The table covers 13 crystals that contain lanthanum. Their Debye temperature, refractive index and elastic constant C44 were obtained from calculations with PBE in VASP.

| crystal | structure | elastic Debye temperature (K) | long-wavelength refractive index | C44 (GPa) |
|---|---|---|---|---|
| LaScB2O6 | R-3 | 500.7 | 1.920 | 43.6 |
| LaScAl2O6 | P-3m1 | 558.4 | 2.044 | 115.7 |
| NaLaHf2O6 | P4/mmm | 469.2 | 2.116 | 63.6 |
| La2LuYO6 | P3m1 | 259.3 | 2.135 | 61.2 |
| LiLaSn2O6 | Fm-3m | 512.8 | 2.141 | 66.5 |
| LaYO3 | P3m1 | 306.7 | 2.147 | 62.4 |
| LaAlO3 | R-3c | 470.3 | 2.169 | 92.1 |
| La2O3 | P-3m1 | 311.9 | 2.180 | 56.3 |
| Ba2LaNbO6 | Fm-3m | 355.1 | 2.194 | 27.2 |
| KLaHf2O6 | Fm-3m | 492.3 | 2.206 | 76.3 |
| NaLaSO | P4/nmm | 296.4 | 2.223 | 14.1 |
| LaGaO3 | R-3c | 474.1 | 2.232 | 64.9 |
| La2Se2S | P-6m2 | 158.3 | 2.435 | 5.7 |

LaScAl2O6 marks the upper end of the elastic constant C44 range with 115.7 GPa, and La2Se2S the lower end with 5.7 GPa. A higher elastic constant C44 mostly goes with a higher Debye temperature. NaLaHf2O6 has a higher elastic constant C44 than LaScB2O6, 63.6 GPa against 43.6 GPa, but a lower Debye temperature, 469.2 K against 500.7 K. This runs against the trend. NaLaHf2O6 and LaYO3 are close in elastic constant C44, at 63.6 GPa and 62.4 GPa, yet their Debye temperature differs markedly, 469.2 K for NaLaHf2O6 and 306.7 K for LaYO3.